For 10 crystals of space group R32, the band gap and volume per atom were calculated with PBEsol using VASP, and the results are given below.

```
crystal     band gap (eV)  volume per atom (Å³)
Mg6P3BrCl2            1.0                  23.0
Zr3Nb2Al              0.0                  19.5
ScAl2BiO6             2.4                  10.1
Al7Te10               1.4                  31.5
Na2NbNO6              1.9                  14.3
CsLiNb2Se6            0.0                  24.3
Mg3Zn3Se5O            0.0                  21.4
Ag5Sn                 0.0                  17.6
SrHfFe2O6             0.0                  10.6
ZrNb5N6               0.0                  10.6
```

In this table, the band gap does not follow the volume per atom in any clear way. The average volume per atom differs between the 4 crystals that contain oxygen (14.1 Å³) and the rest of the table (21.1 Å³). Measured band gaps are usually larger than those calculated with PBEsol. Calculations like these leave open whether all of the crystals can be made, and some of them exist only on paper.